The values in the table are computed ones: the Poisson's ratio, minimum optical phonon frequency, mean nearest-neighbour distance and effective hole mass of 11 crystals that contain selenium, from PBEsol runs in GPAW.

```
crystal,structure,Poisson's ratio,min. optical phonon at Γ (cm⁻¹),mean nearest-neighbour distance (Å),hole mass (mₑ)
SrAlGaSe4,P4/nbm,0.2484,48,2.528,0.690
PdPtSe2S2,P2_1/c,0.2786,11,2.286,0.651
Ba3SeO2,P-3m1,0.2872,42,2.875,0.694
Sc2Se3,P-3m1,0.3137,63,2.632,0.630
MgAl2Se4,spinel,0.3212,82,2.548,0.618
LuBSe3,R-3c,0.3232,12,2.115,0.446
Na2CdSe2,Ibam,0.3292,34,2.742,0.430
MgZnSe2,P6_3mc,0.3401,34,2.473,0.330
ZnCdSe2,P-4m2,0.3408,52,2.497,0.170
MgZnSeS,P3m1,0.3415,67,2.417,0.395
MgCd2HgSe4,I-42m,0.3664,34,2.597,0.186
```

The highest Poisson's ratio belongs to MgCd2HgSe4 (0.3664), the lowest Poisson's ratio to SrAlGaSe4 (0.2484). The effective hole mass and the Poisson's ratio broadly run against each other here. Where the effective hole mass is larger, the Poisson's ratio is mostly lower. An example that breaks the trend is Ba3SeO2, which has a larger effective hole mass than SrAlGaSe4 (0.694 mₑ and 0.690 mₑ) but a Poisson's ratio that is higher (0.2872 and 0.2484). For the 4 crystals that contain magnesium, the Poisson's ratio averages 0.3423, compared with 0.3030 for all the others.